The table lists the density, formation energy and mean nearest-neighbour distance of 9 crystals of three elements, calculated with PET-OMat-S in UPET.

```json
[
  {"crystal": "SiGe5N8", "structure": "Pm", "density (g/cm³)": 4.84, "formation energy (eV/atom)": -0.27, "mean nearest-neighbour distance (Å)": 1.819},
  {"crystal": "Ga3CoN", "structure": "R3m", "density (g/cm³)": 6.84, "formation energy (eV/atom)": 0.19, "mean nearest-neighbour distance (Å)": 1.957},
  {"crystal": "Ti2Mo2C3", "structure": "R3m", "density (g/cm³)": 6.72, "formation energy (eV/atom)": -0.37, "mean nearest-neighbour distance (Å)": 2.129},
  {"crystal": "Si5Sn2C", "structure": "Pm", "density (g/cm³)": 3.92, "formation energy (eV/atom)": 0.32, "mean nearest-neighbour distance (Å)": 2.222},
  {"crystal": "CdHg5Se6", "structure": "C2", "density (g/cm³)": 7.68, "formation energy (eV/atom)": -0.23, "mean nearest-neighbour distance (Å)": 2.547},
  {"crystal": "MgMnGe", "structure": "P4/nmm", "density (g/cm³)": 5.17, "formation energy (eV/atom)": -0.22, "mean nearest-neighbour distance (Å)": 2.582},
  {"crystal": "LiAuIr", "structure": "Imma", "density (g/cm³)": 12.25, "formation energy (eV/atom)": -0.08, "mean nearest-neighbour distance (Å)": 2.690},
  {"crystal": "CdPbSe2", "structure": "I4/mcm", "density (g/cm³)": 7.62, "formation energy (eV/atom)": -0.45, "mean nearest-neighbour distance (Å)": 2.870},
  {"crystal": "Pb3Te2Se", "structure": "C2/m", "density (g/cm³)": 7.88, "formation energy (eV/atom)": -0.46, "mean nearest-neighbour distance (Å)": 3.173}
]
```

- The mean nearest-neighbour distance is largest for Pb3Te2Se (3.173 Å) and smallest for SiGe5N8 (1.819 Å).
- Crystals with a higher density tend to have a larger mean nearest-neighbour distance as well.
- Ga3CoN departs from this trend. Its density is higher than that of Si5Sn2C (6.84 g/cm³ against 3.92 g/cm³), yet its mean nearest-neighbour distance is smaller (1.957 Å against 2.222 Å).